**Computed values: longitudinal speed of sound, mean nearest-neighbour distance and Debye temperature of crystals that contain aluminium**

Below you will find 13 crystals that contain aluminium. Their longitudinal speed of sound, mean nearest-neighbour distance and Debye temperature were calculated with MACE-MPA-0, and MACE 0.3.16 was the program used.

```
crystal        structure  longitudinal speed of sound (km/s)  mean nearest-neighbour distance (Å)  elastic Debye temperature (K)
YSc4AlN6              Cm                               8.644                                2.176                          764.6
La3TiAl2O9          Cmmm                               7.285                                2.060                          599.6
LaAl2GaO6             R3                               7.187                                1.975                          572.6
MgAlInO4             R3m                               7.163                                1.960                          553.0
Sc3AlO             Pm-3m                               7.095                                2.380                          546.8
LaScAl2O6          P-3m1                               7.183                                1.945                          539.5
TaAlCu              Imma                               5.592                                2.588                          425.4
AlW4C3          P6_3/mmc                               5.410                                2.212                          401.6
NbAlNiRu            P4mm                               5.783                                2.592                          371.6
ScTaAlGa            Pmm2                               5.151                                2.822                          367.0
GaAl3As4            P3m1                               5.617                                2.481                          338.4
AlGa2In3As4P2       C222                               4.599                                2.501                          273.4
Lu2MgAl          Heusler                               3.835                                3.129                          256.1
```

Looking down the column, Lu2MgAl has the largest mean nearest-neighbour distance in the table (3.129 Å), while LaScAl2O6 has the smallest (1.945 Å). Next, compare mean nearest-neighbour distance and longitudinal speed of sound. In this table, a larger mean nearest-neighbour distance usually goes along with a lower longitudinal speed of sound.

Not every pair follows it. Compare YSc4AlN6 and MgAlInO4: the mean nearest-neighbour distance of YSc4AlN6 is 2.176 Å, that of MgAlInO4 is 1.960 Å, but for the longitudinal speed of sound we find 8.644 km/s for YSc4AlN6 and 7.163 km/s for MgAlInO4, so the longitudinal speed of sound of YSc4AlN6 is higher. Two crystals, YSc4AlN6 and AlW4C3, have nearly equal mean nearest-neighbour distance (2.176 Å, 2.212 Å). Their longitudinal speed of sound, on the other hand, is clearly different: 8.644 km/s compared with 5.410 km/s.